Crystals that contain cadmium and their calculated Poisson's ratio, Young's modulus and mean nearest-neighbour distance

The table lists the Poisson's ratio, Young's modulus and mean nearest-neighbour distance of 10 crystals that contain cadmium, calculated with r2SCAN in the unnamed code.

```
crystal              structure  Poisson's ratio  Young's modulus (GPa)  mean nearest-neighbour distance (Å)
Mg2CdHg3O6                C2/m           0.3925                     65                                 2.03
CdSnO3                     R3c           0.3029                    207                                 2.08
YCd4PO4                 P4/mmm           0.3218                    106                                 2.32
RbCdF3        cubic perovskite           0.3228                     70                                 2.39
CdSiAs2                  I-42d           0.2827                     89                                 2.44
ZnCd3Te2SeS                 Cm           0.3449                     46                                 2.54
Mn3Cd2Re3Ge4              Cmmm           0.2944                    168                                 2.58
ZnCd3Te2Se2               Cmm2           0.3426                     45                                 2.61
GaInCdTe4                  I-4           0.2578                     41                                 2.70
Na2SrCdSb2              Pmc2_1           0.2823                     41                                 3.09
```

Crystals with a larger mean nearest-neighbour distance tend to have a lower Young's modulus. Comparing Mn3Cd2Re3Ge4 with Mg2CdHg3O6 gives a counterexample. The mean nearest-neighbour distance of Mn3Cd2Re3Ge4 (2.58 Å) exceeds that of Mg2CdHg3O6 (2.03 Å), while the Young's modulus of Mn3Cd2Re3Ge4 (168 GPa) is higher than that of Mg2CdHg3O6 (65 GPa). For ZnCd3Te2SeS and Mn3Cd2Re3Ge4, the mean nearest-neighbour distance is almost the same (2.54 Å versus 2.58 Å), whereas the Young's modulus differs distinctly (46 GPa versus 168 GPa). Among the entries, the largest mean nearest-neighbour distance belongs to Na2SrCdSb2, at 3.09 Å, and the smallest to Mg2CdHg3O6, at 2.03 Å.